I computed the band gap and volume per atom of 9 crystals of space group P3m1 that contain arsenic at the TPSS level with VASP, and the table below summarizes the values. The column with the mean atomic mass is determined by the formula of each crystal rather than by the calculations.

<table>
<tr><th>crystal</th><th>band gap (eV)</th><th>mean atomic mass (u)</th><th>volume per atom (Å³)</th></tr>
<tr><td>Al2InAsN2</td><td>0.00</td><td>45</td><td>16.068</td></tr>
<tr><td>Cs3SbAsBr9</td><td>2.22</td><td>94</td><td>40.041</td></tr>
<tr><td>Cs3SbAsI9</td><td>1.72</td><td>124</td><td>48.236</td></tr>
<tr><td>AlGa3As2N2</td><td>0.00</td><td>52</td><td>16.660</td></tr>
<tr><td>AlInAsP</td><td>0.89</td><td>62</td><td>24.603</td></tr>
<tr><td>GaInAsP</td><td>0.00</td><td>73</td><td>24.776</td></tr>
<tr><td>Cs3SbAsCl9</td><td>2.65</td><td>65</td><td>35.140</td></tr>
<tr><td>B6Sb5As</td><td>0.66</td><td>62</td><td>17.580</td></tr>
<tr><td>Al2GaAs2P</td><td>1.34</td><td>51</td><td>22.358</td></tr>
</table>

The band gap falls steadily as one element is replaced by the next heavier member of its group (Cs3SbAsCl9 2.65 eV, Cs3SbAsBr9 2.22 eV, Cs3SbAsI9 1.72 eV). There is a general tendency for the band gap to be larger when the volume per atom is larger. For Cs3SbAsI9 and Cs3SbAsCl9, the trend is reversed: Cs3SbAsI9 has the larger volume per atom of the two (48.236 Å³ and 35.140 Å³), but the band gap of Cs3SbAsI9 (1.72 eV) is smaller than that of Cs3SbAsCl9 (2.65 eV). Another exception concerns GaInAsP and B6Sb5As. Although the volume per atom of GaInAsP is larger (24.776 Å³ compared with 17.580 Å³), its band gap (0.00 eV) is smaller than that of B6Sb5As (0.66 eV). Averaged over the 3 crystals that contain caesium, the band gap is 2.20 eV. For the remaining crystals, the mean is 0.48 eV.